**Point defects in crystals that contain germanium, calculated distance to the site's neighbours and change in volume per atom**

Listed are 17 point defects in crystals that contain germanium with their distance to the site's neighbours and change in volume per atom, as calculated with PET-OMat-S in UPET.

```
crystal	crystal structure	defect	mean distance to neighbours (Å)	change in volume (%)
Ge7Sn	Pmm2	Sb-doped, cell of 32 atoms	2.694	0.48
GeSeS	Cc	12.5% Ga	2.370	-0.34
Ni2Pt2Si3Ge	P4mm	Ga-doped, −2% biaxial strain in the (001) plane, cell of 32 atoms	2.662	0.46
PdPtGe	P-62m	Ga-doped, cell of 27 atoms	2.661	-0.07
Si2Ge3Pb	P3m1	As-doped, +0.75% biaxial strain in the (0001) plane, cell of 24 atoms	2.637	0.29
SiGe2	P3m1	4.17% Sb	2.622	1.51
Si3Ge3Sn2	Cm	Ga-doped, cell of 32 atoms	2.508	0.47
GeSn	Pm	6.25% P	2.602	-0.19
BaHfGe2Cl	Cc	12.5% Sn	2.885	1.89
WMoSi2Ge2	P4mm	6.25% Ga	2.689	-0.01
TiGe3O8	C2/m	12.5% N	1.966	1.49
Si4GeC3	P-43m	H-doped, cell of 32 atoms	2.215	-0.10
GeSnO4	Cmmm	Hf-doped, cell of 24 atoms	2.076	3.58
Si7Ge	Pm	3.57% P	2.359	-0.74
Ge	P6_3/mmc	H-doped, cell of 48 atoms	2.451	-1.41
Si2GeSn	Pmm2	Ga-doped, −2.4% biaxial strain in the (001) plane, cell of 32 atoms	2.510	0.66
LaCrGe3	P6_3/mmc	16.7% Ni	2.487	-0.23
```

The largest distance to the site's neighbours is found for BaHfGe2Cl with 12.5% Sn and the smallest distance to the site's neighbours for TiGe3O8 with 12.5% N, at 2.885 Å and 1.966 Å. In this set, the distance to the site's neighbours does not follow the change in volume per atom in any clear way.